We calculated the lattice parameter a and density of 7 crystals of space group P3m1 that contain arsenic with CHGNet 0.3.0, using the chgnet package, and collected the results in the table below. Unlike the other columns, the mean atomic mass was derived from the formula rather than calculated.

| crystal | a (Å) | density (g/cm³) | mean atomic mass (u) |
|---|---|---|---|
| In2SbAs | 4.4436 | 5.40 | 107 |
| GaInAs2 | 4.1757 | 5.21 | 84 |
| AlGa3In2As6 | 4.1452 | 4.94 | 76 |
| Ga2BAs3 | 3.7418 | 5.21 | 63 |
| GaAlAs2 | 4.0411 | 4.32 | 62 |
| Al5InAs6 | 4.0902 | 3.96 | 58 |
| Al6AsP5 | 3.9180 | 2.55 | 33 |

A larger lattice parameter a was, as a rule, accompanied by a higher mean atomic mass. The tendency did not hold for Al5InAs6 compared with Ga2BAs3: with a larger lattice parameter a (4.0902 Å against 3.7418 Å), Al5InAs6 had a lower mean atomic mass, 58 u against 63 u. The lattice parameter a ranged from 3.7418 Å for Ga2BAs3 to 4.4436 Å for In2SbAs. A mean lattice parameter a of 4.2137 Å was found for the 4 crystals that contain indium, and one of 3.9003 Å for the rest.